Calculations with SevenNet-0, performed in SevenNet 0.13.0, provide the shear modulus and maximum zone-centre phonon frequency without LO shift of 10 crystals that contain cerium, which are shown in the table.

| crystal | structure | shear modulus (GPa) | max. phonon at Γ, no LO shift (cm⁻¹) |
|---|---|---|---|
| Ce2YO3 | P-3m1 | 60.6 | 372 |
| CeSnO4 | C2/c | 60.5 | 615 |
| Ce2GdO3 | P-3m1 | 59.1 | 394 |
| CeGeO4 | I4_1/a | 51.9 | 686 |
| Ba2CeRuO6 | Fm-3m | 49.7 | 682 |
| Ce2InO2 | I4/mmm | 36.5 | 356 |
| CeNiAs | P6_3/mmc | 26.8 | 249 |
| Ce2ZrS6 | P-3m1 | 19.6 | 263 |
| LaCeCd3Pb3 | P-4m2 | 16.4 | 94 |
| CeLuSn6 | P4/mmm | 7.9 | 80 |

- The values of shear modulus span the interval between CeLuSn6, at 7.9 GPa, and Ce2YO3, at 60.6 GPa.
- The maximum zone-centre phonon frequency without LO shift and the shear modulus tend to rise together: most crystals with a higher maximum zone-centre phonon frequency without LO shift also have a higher shear modulus.
- The comparison of CeGeO4 with Ce2YO3 runs against this pattern. Although CeGeO4 has a higher maximum zone-centre phonon frequency without LO shift (686 cm⁻¹ versus 372 cm⁻¹), its shear modulus of 51.9 GPa is lower than that of Ce2YO3 (60.6 GPa).
- Averaged over the 6 crystals that contain oxygen, the shear modulus is 53.0 GPa. For the remaining crystals the mean is 17.7 GPa.